The table below lists the volume per atom, density and band gap I have calculated so far for 10 crystals that contain cadmium, using PBEsol in VASP. The mean atomic mass in the table is not a calculated result. It follows directly from the formula of each crystal.

\begin{tabular}{lrrrrr}
\hline
crystal & structure & volume per atom (Å³) & density (g/cm³) & band gap (eV) & mean atomic mass (u) \\
\hline
MgGa4CdO8 & R3m & 10.927 & 5.9 & 1.4 & 39 \\
MgZn2Cd2Te5 & Imm2 & 31.449 & 5.4 & 1.1 & 102 \\
GaIn3Cd2O8 & R-3m & 13.302 & 6.8 & 1.0 & 55 \\
ZnCdSe2 & P-4m2 & 25.185 & 5.5 & 0.7 & 84 \\
MgCd3O4 & Pm & 15.094 & 5.9 & 0.3 & 53 \\
CdPt3O6 & Cmmm & 11.678 & 11.3 & 0.2 & 79 \\
Cd7Pd & Pmm2 & 19.583 & 9.5 & 0.0 & 112 \\
CdAg2SnSe2S2 & Aem2 & 25.662 & 5.4 & 0.0 & 84 \\
NaCd4As3 & R-3m & 23.867 & 6.1 & 0.0 & 87 \\
Cd2SeO & P-4m2 & 21.111 & 6.3 & 0.0 & 80 \\
\hline
\end{tabular}

Broadly, a crystal with a larger volume per atom has a lower density in these results. The trend does not hold for Cd7Pd and MgGa4CdO8. Although the volume per atom of Cd7Pd is larger (19.583 Å³ compared with 10.927 Å³), its density of 9.5 g/cm³ is higher than the 5.9 g/cm³ of MgGa4CdO8. The mean atomic mass explains why Cd7Pd is denser than MgGa4CdO8 even with a larger volume per atom. For Cd7Pd it is 112 u, for MgGa4CdO8 only 39 u. Density is this mass divided by the volume per atom, so the heavier atoms of Cd7Pd decide the comparison. The band gaps here come from PBEsol, which usually gives values smaller than measured ones.